**Surface energy and mean nearest-neighbour distance for films with (010) faces**

Listed: 7 films with (010) faces, with their surface energy and mean nearest-neighbour distance from PBE calculations in VASP 6.6.1.

```
crystal,crystal structure,film,surface energy (J/m²),mean nearest-neighbour distance (Å)
WMo3(010),Cmmm,6.7 Å,3.0,2.68
Fe5Ni(010),Cmmm,12.1 Å,2.4,2.44
ZrNbZn2(010),Amm2,6.3 Å,1.6,2.63
NiPtGe2(010),Pmc2_1,12.1 Å,1.5,2.42
TaNbVC3(010),Imm2,6.6 Å,1.4,2.11
La4S5O(010),Cm,4.3 Å,0.5,2.57
LiCoF4(010),P2_1/c,9.6 Å,0.3,1.88
```

The surface energy is highest for WMo3(010) (3.0 J/m²) and lowest for LiCoF4(010) (0.3 J/m²). Crystals with a higher surface energy mostly have a larger mean nearest-neighbour distance as well. An exception: the surface energy of NiPtGe2(010) is higher than that of La4S5O(010) (1.5 J/m² against 0.5 J/m²), but its mean nearest-neighbour distance is smaller (2.42 Å against 2.57 Å).